Crystals of space group P4/mmm, calculated elastic constant C11, elastic constant C13, density and volume per atom

The elastic constant C11, elastic constant C13, density and volume per atom of 16 crystals of space group P4/mmm in this table come from PET-OMat-S calculations in UPET.

| crystal | C11 (GPa) | C13 (GPa) | density (g/cm³) | volume per atom (Å³) |
|---|---|---|---|---|
| CsRbSn2Br6 | 43.7 | 7 | 3.803 | 40.8 |
| Ba3NiP2O | 57.6 | 17 | 4.327 | 30.1 |
| In2Co | 161.8 | 60 | 8.080 | 19.8 |
| InCu2Sb | 69.7 | 65 | 8.113 | 18.6 |
| MnIn2Ni | 102.9 | 67 | 8.588 | 16.6 |
| LuGa2Pt | 144.2 | 69 | 11.685 | 18.1 |
| Al4PdIr | 229.3 | 74 | 6.421 | 17.5 |
| Sc2V2CoCu | 142.3 | 93 | 5.578 | 15.6 |
| La2NiGeO6 | 306.5 | 102 | 7.062 | 11.9 |
| FeCoPd2 | 212.4 | 117 | 10.039 | 13.5 |
| Al3Cu2Rh | 146.7 | 118 | 6.432 | 13.4 |
| ZrHfN2 | 413.2 | 119 | 10.397 | 11.9 |
| InCo6BiN2 | 252.1 | 124 | 9.812 | 11.9 |
| Ti2NiRu | 268.1 | 143 | 7.514 | 14.1 |
| PtW2Si5 | 103.9 | 147 | 10.200 | 14.3 |
| TaRu | 360.7 | 192 | 14.642 | 16.0 |

The elastic constant C11 is highest for ZrHfN2, at 413.2 GPa, and lowest for CsRbSn2Br6, at 43.7 GPa. The elastic constant C11 and the volume per atom tend to move in opposite directions: a higher elastic constant C11 mostly comes with a smaller volume per atom. Compare TaRu and Al3Cu2Rh: the elastic constant C11 is higher for TaRu (360.7 GPa, against 146.7 GPa), but the volume per atom is larger (16.0 Å³, against 13.4 Å³).